## Table of mean nearest-neighbour distance and minimum direct gap for crystals of three elements

The table below lists the mean nearest-neighbour distance and minimum direct gap of 15 crystals of three elements, calculated with LDA+U in the unnamed plane-wave code.

| crystal | mean nearest-neighbour distance (Å) | minimum direct gap (eV) |
|---|---|---|
| CrWO6 (Pm) | 1.6668 | 2.4 |
| SiGeO4 (Cmmm) | 1.7925 | 3.4 |
| TiSiO4 (Cmmm) | 1.8080 | 1.4 |
| SnSiO4 (Cmmm) | 1.8222 | 2.4 |
| ZrSiO4 (Cmmm) | 1.8363 | 1.4 |
| YCuO2 (P6_3/mmc) | 1.9222 | 3.5 |
| ZrTiO4 (P-4m2) | 1.9836 | 2.8 |
| ZnSnO3 (R32) | 2.0115 | 1.7 |
| ZrHfO4 (P-4m2) | 2.0604 | 4.3 |
| YAgO2 (P6_3/mmc) | 2.0642 | 3.0 |
| Zn2SeS (P3m1) | 2.3335 | 1.6 |
| Zn4Se3S (R3m) | 2.3700 | 1.4 |
| Mg2SeS (P3m1) | 2.4535 | 2.8 |
| Mg4Se3S (R3m) | 2.4938 | 2.6 |
| Cd4Se3S (R3m) | 2.5589 | 0.4 |

No clear tendency links the mean nearest-neighbour distance to the minimum direct gap in this table. Compare SiGeO4 (mean nearest-neighbour distance 1.7925 Å, minimum direct gap 3.4 eV) with TiSiO4 (mean nearest-neighbour distance 1.8080 Å, minimum direct gap 1.4 eV): close in the first, clearly apart in the second. Cd4Se3S has the largest mean nearest-neighbour distance in the table, 2.5589 Å, and CrWO6 the smallest, 1.6668 Å.